Calculated minimum direct gap, ionisation energy and electron affinity of 7 films that contain antimony. Method HSE06, program VASP 6.6.1. Before these calculations, all structures were relaxed with PBE.

| crystal | crystal structure | film | minimum direct gap (eV) | ionisation energy (eV) | electron affinity (eV) |
|---|---|---|---|---|---|
| Sb2As3(11-20) | – | 10 Å, Sb at the surface | 0.425 | 4.1 | 3.89 |
| In3SbP2(11-20) | P3m1 | 8.7 Å | 1.544 | 5.3 | 3.77 |
| AlGaSbAs(11-20) | R3m | 8.5 Å | 1.582 | 5.3 | 3.76 |
| AlGa2Sb2As(010) | Imm2 | 4.3 Å | 1.759 | 5.4 | 3.60 |
| AlInBiSb(11-20) | R3m | 4.6 Å | 1.797 | 5.1 | 3.52 |
| Ga3Sb2As(100) | Imm2 | 4.3 Å | 2.065 | 5.4 | 3.59 |
| AlGa2SbAs2(11-20) | P3m1 | 4.2 Å | 2.249 | 5.6 | 3.47 |

Of all entries, Sb2As3(11-20) has the largest electron affinity and AlGa2SbAs2(11-20) the smallest electron affinity, with 3.89 eV and 3.47 eV. On the whole, the larger the electron affinity, the smaller the minimum direct gap. For Ga3Sb2As(100) the electron affinity is larger than for AlInBiSb(11-20) (3.59 eV, 3.52 eV), but the minimum direct gap is larger (2.065 eV, 1.797 eV). 4 crystals contain aluminium. Their mean electron affinity is 3.59 eV, that of the others 3.75 eV.